The table lists the minimum direct gap, density and effective electron mass of 16 crystals of four elements, calculated with PBEsol in VASP 6.6.1.

```json
[
  {"crystal": "MgZnHgTe3", "structure": "Imm2", "minimum direct gap (eV)": 0.67, "density (g/cm³)": 5.84, "electron mass (mₑ)": 0.07},
  {"crystal": "LaSc2S4Cl", "structure": "P4/mmm", "minimum direct gap (eV)": 0.68, "density (g/cm³)": 2.93, "electron mass (mₑ)": 0.69},
  {"crystal": "AlGaIn2N4", "structure": "Cm", "minimum direct gap (eV)": 0.84, "density (g/cm³)": 6.07, "electron mass (mₑ)": 0.12},
  {"crystal": "Mg6Te2Se3S", "structure": "P3m1", "minimum direct gap (eV)": 1.50, "density (g/cm³)": 3.34, "electron mass (mₑ)": 0.21},
  {"crystal": "Zn3BeSeS3", "structure": "R3m", "minimum direct gap (eV)": 1.84, "density (g/cm³)": 4.21, "electron mass (mₑ)": 0.18},
  {"crystal": "CsNaPb2Cl6", "structure": "P4/mmm", "minimum direct gap (eV)": 1.87, "density (g/cm³)": 3.72, "electron mass (mₑ)": 0.27},
  {"crystal": "ScIn2BiO6", "structure": "P-3m1", "minimum direct gap (eV)": 2.08, "density (g/cm³)": 6.87, "electron mass (mₑ)": 0.41},
  {"crystal": "MgCdMo2O8", "structure": "P2", "minimum direct gap (eV)": 2.41, "density (g/cm³)": 5.42, "electron mass (mₑ)": 1.77},
  {"crystal": "Y2TaNbO8", "structure": "Immm", "minimum direct gap (eV)": 2.43, "density (g/cm³)": 6.12, "electron mass (mₑ)": 0.97},
  {"crystal": "Sc3Al2BN6", "structure": "Cm", "minimum direct gap (eV)": 2.43, "density (g/cm³)": 3.28, "electron mass (mₑ)": 0.84},
  {"crystal": "Mg3ZnSeS3", "structure": "Pm", "minimum direct gap (eV)": 2.54, "density (g/cm³)": 2.89, "electron mass (mₑ)": 0.21},
  {"crystal": "K2ScTlBr6", "structure": "Fm-3m", "minimum direct gap (eV)": 2.70, "density (g/cm³)": 3.63, "electron mass (mₑ)": 1.03},
  {"crystal": "BaNa2SiS4", "structure": "I-42m", "minimum direct gap (eV)": 2.85, "density (g/cm³)": 2.94, "electron mass (mₑ)": 0.48},
  {"crystal": "KTi2BiO6", "structure": "Pmm2", "minimum direct gap (eV)": 2.93, "density (g/cm³)": 5.78, "electron mass (mₑ)": 1.22},
  {"crystal": "Sr3HfGeO7", "structure": "I4mm", "minimum direct gap (eV)": 3.15, "density (g/cm³)": 6.45, "electron mass (mₑ)": 0.52},
  {"crystal": "CsRbSnF6", "structure": "P3m1", "minimum direct gap (eV)": 5.44, "density (g/cm³)": 4.61, "electron mass (mₑ)": 0.66}
]
```

We find no clear pattern between the density and the minimum direct gap in these crystals. If we average over the 5 crystals that contain oxygen, we obtain a density of 6.13 g/cm³. The remaining crystals give 3.95 g/cm³.